# Data on crystals of two elements: minimum optical phonon frequency, longitudinal speed of sound and entropy at 298 K

For each of 11 crystals of two elements, the table gives the minimum optical phonon frequency, longitudinal speed of sound and entropy at 298 K as calculated with PET-OMAD-S in UPET 0.3.1.

```
crystal  structure  min. optical phonon at Γ (cm⁻¹)  longitudinal speed of sound (km/s)  entropy at 298 K (J/(K·mol of atoms))
NbB           Cmcm                              202                                7.66                                     17
BaPb          Cmcm                               34                                2.28                                     57
CaGe          Cmcm                               89                                4.91                                     35
Hf2Cd       I4/mmm                               86                                3.33                                     44
TaGa3       I4/mmm                               95                                4.45                                     36
GeO2      P4_12_12                               66                                3.58                                     20
ZnPt        P4/mmm                              157                                4.22                                     38
Si5C         I-4m2                              132                                8.71                                     18
NbAl3       I4/mmm                              177                                7.04                                     24
VSe        WC type                              299                                6.11                                     26
OsAs2         Pnnm                              116                                5.22                                     30
```

Where the longitudinal speed of sound is higher, the entropy at 298 K is generally lower. CaGe is an exception: its longitudinal speed of sound is higher than that of GeO2 (4.91 km/s against 3.58 km/s), yet its entropy at 298 K is higher (35 J/(K·mol of atoms) against 20 J/(K·mol of atoms)). Of the crystals listed, Si5C has the highest longitudinal speed of sound (8.71 km/s) and BaPb the lowest longitudinal speed of sound (2.28 km/s).